This table contains 10 crystals of space group Pm-3m. Their Young's modulus and bulk modulus were computed in SevenNet with SevenNet-0.

```
crystal	Young's modulus (GPa)	bulk modulus (GPa)
Hf4C3N	363	257.46
Ca3SnSe	60	48.34
Cr3GaN	144	223.98
Mn4Co8PbSb3	60	184.38
Fe13Sn3	53	113.69
Ca3SnS	57	46.08
Ca3SnO	77	53.49
Sn4AsP3	92	64.91
CaMg3Se4	78	64.69
TaNb3C4	354	303.20
```

Where the bulk modulus is higher, the Young's modulus is mostly higher too. An exception is found in Fe13Sn3 and Ca3SnO: the bulk modulus of Fe13Sn3 is higher (113.69 GPa against 53.49 GPa), yet its Young's modulus is lower (53 GPa against 77 GPa). Mn4Co8PbSb3 and CaMg3Se4 also depart from the tendency. Although a higher bulk modulus is obtained for Mn4Co8PbSb3 (184.38 GPa, compared with 64.69 GPa for CaMg3Se4), its Young's modulus of 60 GPa is lower than the 78 GPa found for CaMg3Se4. For the 5 entries that contain tin, the mean Young's modulus comes to 68 GPa. The other entries give a mean of 200 GPa. The Young's modulus does not change in one direction along the series Ca3SnO 77 GPa, Ca3SnS 57 GPa, Ca3SnSe 60 GPa, in which a single element is replaced by the next one down its group. The Young's modulus ranges from 53 GPa for Fe13Sn3 to 363 GPa for Hf4C3N.